For 14 crystals that contain gallium I computed the minimum direct gap and effective electron mass with LDA in GPAW 26.7.0. The table gives the results. The geometries used here had been relaxed with PBEsol in advance. I list the mean atomic mass for reference. It comes from the formula, not from the calculations.

```
crystal,minimum direct gap (eV),electron mass (mₑ),mean atomic mass (u)
LiGaSiO4 (C2/m),3.5,0.420,24
LiGaO2 (P4_12_12),3.3,0.405,27
Ga2Si2O7 (C2/m),3.6,0.377,28
LuGaO3 (R3c),3.5,0.362,59
Li2Ga2TeO3 (C2),1.8,0.361,41
Al3GaO6 (Cm),3.3,0.345,25
AlGa2BN4 (Pm),3.1,0.325,29
AlGa3O6 (Cm),2.7,0.275,33
YAlGa2N4 (P-42m),2.3,0.215,39
Ga2HgSe2 (C2/m),0.9,0.108,100
Ga2HgSe4 (I-4),0.9,0.095,94
Ga7As3P4 (R3),1.1,0.068,60
Ga3As2P (Pmm2),0.7,0.048,65
Ga4As3P (Pc),0.6,0.041,67
```

Of all entries, LiGaSiO4 shows the largest effective electron mass, at 0.420 mₑ, while the smallest effective electron mass belongs to Ga4As3P, at 0.041 mₑ. Crystals with a larger minimum direct gap mostly have a larger effective electron mass as well. LuGaO3 and LiGaO2 go against this. LuGaO3 has the larger minimum direct gap of the two (3.5 eV against 3.3 eV), but its effective electron mass of 0.362 mₑ is smaller than the 0.405 mₑ of LiGaO2. I find a further exception in Li2Ga2TeO3 and AlGa2BN4. For Li2Ga2TeO3 I get a minimum direct gap of 1.8 eV and an effective electron mass of 0.361 mₑ, whereas AlGa2BN4, with the larger minimum direct gap of 3.1 eV, has an effective electron mass of 0.325 mₑ, which is smaller.